## Calculated elastic constant C11 and transverse speed of sound of crystals that contain selenium

The table below lists the elastic constant C11 and transverse speed of sound of 18 crystals that contain selenium, calculated with MACE-MPA-0 in MACE.

| crystal | structure | C11 (GPa) | transverse speed of sound (km/s) |
|---|---|---|---|
| MgPbSe2 | R-3m | 82.14 | 2.05 |
| HfSn3Se8 | R-3m | 54.11 | 1.69 |
| ZnSe3C | R-3c | 65.02 | 1.52 |
| MgCdHg8Se10 | P3m1 | 57.91 | 1.37 |
| YCuSeO | R3m | 164.74 | 1.91 |
| Li2Se | antifluorite | 67.35 | 3.12 |
| Cd6TeSe2S3 | P3m1 | 64.62 | 1.64 |
| Cd2SeS | P-4m2 | 67.77 | 1.65 |
| In3AgSe2N2 | P-4m2 | 113.46 | 1.90 |
| CdSnSeS | P4/mmm | 70.57 | 1.86 |
| Cd4As2Se | P-6m2 | 58.55 | 1.47 |
| Zn6TeSe2S3 | P3m1 | 95.37 | 2.32 |
| Cd2Hg2SeS3 | P3m1 | 63.58 | 1.50 |
| Cu4TeSe5 | I4/m | 123.61 | 1.99 |
| Ga3CuAs2Se2 | P-4m2 | 108.47 | 2.35 |
| ScAl2GaSe6 | R3 | 102.68 | 2.29 |
| Ge3PbTeSe3 | P4/mmm | 132.84 | 2.08 |
| Cd3TeSeS | P3m1 | 61.19 | 1.62 |

As a general tendency, a higher transverse speed of sound goes with a higher elastic constant C11 in this table. One exception: Li2Se has the higher transverse speed of sound (3.12 km/s against 1.91 km/s for YCuSeO), yet its elastic constant C11 (67.35 GPa) is lower than that of YCuSeO (164.74 GPa). Another departure from the trend involves HfSn3Se8 and ZnSe3C. Although the transverse speed of sound of HfSn3Se8 is higher (1.69 km/s versus 1.52 km/s), its elastic constant C11 of 54.11 GPa is lower than the value of 65.02 GPa for ZnSe3C. Averaged over the 7 crystals that contain cadmium, the transverse speed of sound is 1.59 km/s, against 2.11 km/s for the rest.